Results for films that contain magnesium: electron affinity, ionisation energy and minimum direct gap

This table holds calculated electron affinity, ionisation energy and minimum direct gap for 10 films that contain magnesium. The calculations were done in SIESTA at the LDA level. Structural relaxation was done beforehand, with PBE.

```
crystal,crystal structure,film,electron affinity (eV),ionisation energy (eV),minimum direct gap (eV)
MgAl2N2(11-20),R-3m,6.1 Å,3.204,4.1,0.961
BaMg2Sb2(10-11),P-3m1,11.2 Å,3.777,4.6,0.839
MgGeN2(100),Pna2_1,8.3 Å,3.728,5.0,1.291
Mg3ZnO4(100),I4/mmm,4.3 Å,2.680,5.2,2.877
MgSiN2(010),Pna2_1,9.7 Å,2.668,5.6,3.154
MgCd2Te3(11-20),P3m1,9.3 Å,4.001,5.7,1.688
MgO(10-10),wurtzite,5.7 Å,2.765,5.7,3.085
Mg4Te3Se(010),Cm,6.8 Å,3.364,5.9,2.609
MgZnO2(11-20),P3m1,8.2 Å,3.809,5.9,2.132
MgCO3(110),Pnma,9.4 Å,3.053,6.6,3.593
```

Of the crystals in the table, MgCO3(110) has the highest ionisation energy (6.6 eV) and MgAl2N2(11-20) the lowest (4.1 eV). There is a tendency for the ionisation energy to be higher when the minimum direct gap is larger. Compare MgSiN2(010) with MgZnO2(11-20). The minimum direct gap of MgSiN2(010) is larger (3.154 eV against 2.132 eV), while its ionisation energy is lower (5.6 eV against 5.9 eV), contrary to the tendency. Another such case is Mg3ZnO4(100) compared with MgCd2Te3(11-20). The minimum direct gap of Mg3ZnO4(100), 2.877 eV, is larger than the 1.688 eV found for MgCd2Te3(11-20), yet the ionisation energy of Mg3ZnO4(100) (5.2 eV) is lower than that of MgCd2Te3(11-20) (5.7 eV). The 3 crystals that contain nitrogen have a mean ionisation energy of 4.9 eV. For the others, the mean is 5.7 eV.